Computed effective electron mass, density and mean nearest-neighbour distance of crystals of space group Amm2

The values of effective electron mass, density and mean nearest-neighbour distance in the table come from r2SCAN calculations in VASP on 14 crystals of space group Amm2. Such calculations cannot settle whether each crystal here can be made, and a few of them exist only on paper.

```
crystal     electron mass (mₑ)  density (g/cm³)  mean nearest-neighbour distance (Å)
ZrSiGe2O6                 0.48             4.70                                 1.81
Li8SnPbO8                 0.60             4.43                                 1.95
PbTiO3                    0.90             8.00                                 1.99
BaTi2PbO6                 0.84             6.97                                 2.03
YSc2Al3N6                 0.43             4.46                                 2.05
Ba2SrTi3O9                0.73             5.69                                 2.08
Sr2HfTiO6                 1.91             6.33                                 2.09
MgSn3O4                   0.30             5.74                                 2.09
SrTiO3                    0.62             5.08                                 2.10
BaHf2PbO6                 0.91             9.26                                 2.17
BaZr2PbO6                 0.66             6.99                                 2.17
Zr3HfS8                   0.24             4.74                                 2.53
In4AsP3                   0.06             4.93                                 2.57
Cs5KS6                    0.58             3.21                                 2.77
```

A larger effective electron mass tends to go with a higher density in this set. Cs5KS6 and In4AsP3 run against this tendency: Cs5KS6 has the larger effective electron mass of the two (0.58 mₑ against 0.06 mₑ), yet its density, 3.21 g/cm³, is lower than that of In4AsP3, 4.93 g/cm³. Another exception involves Li8SnPbO8 and MgSn3O4. Although the effective electron mass of Li8SnPbO8 is larger (0.60 mₑ against 0.30 mₑ), the density of Li8SnPbO8 is lower than that of MgSn3O4 (4.43 g/cm³ against 5.74 g/cm³). The series BaTi2PbO6 0.84 mₑ, BaZr2PbO6 0.66 mₑ, BaHf2PbO6 0.91 mₑ shows no steady trend in the effective electron mass down the group.